The table lists the density of states near the Fermi level and Fermi velocity of 8 crystals that contain tungsten, as calculated at the LDA (VWN) level with FLEUR. The crystal structures had been relaxed beforehand with PBEsol.

```
crystal           DOS within 0.2 eV of the Fermi level (states/eV per atom)  mean Fermi velocity (×10⁵ m/s)
TiW (P2_1/m)                                                          1.207                             3.3
WSe3 (ReO3 type)                                                      0.690                             6.0
WMo (Cmmm)                                                            0.548                             7.8
WMo (Imma)                                                            0.535                             7.1
NbW2Mo (Cmm2)                                                         0.425                             7.3
ZrWN (P3m1)                                                           0.313                             6.3
WGe2 (I4/mmm)                                                         0.288                             4.7
ZrWN2 (P-3m1)                                                         0.285                             4.0
```

The Fermi velocity ranges from 3.3 ×10⁵ m/s for TiW to 7.8 ×10⁵ m/s for WMo (Cmmm). No systematic dependence of the density of states near the Fermi level on the Fermi velocity can be discerned from these data. The mean Fermi velocity is 7.4 ×10⁵ m/s for the 3 crystals that contain molybdenum and 4.9 ×10⁵ m/s for those that do not.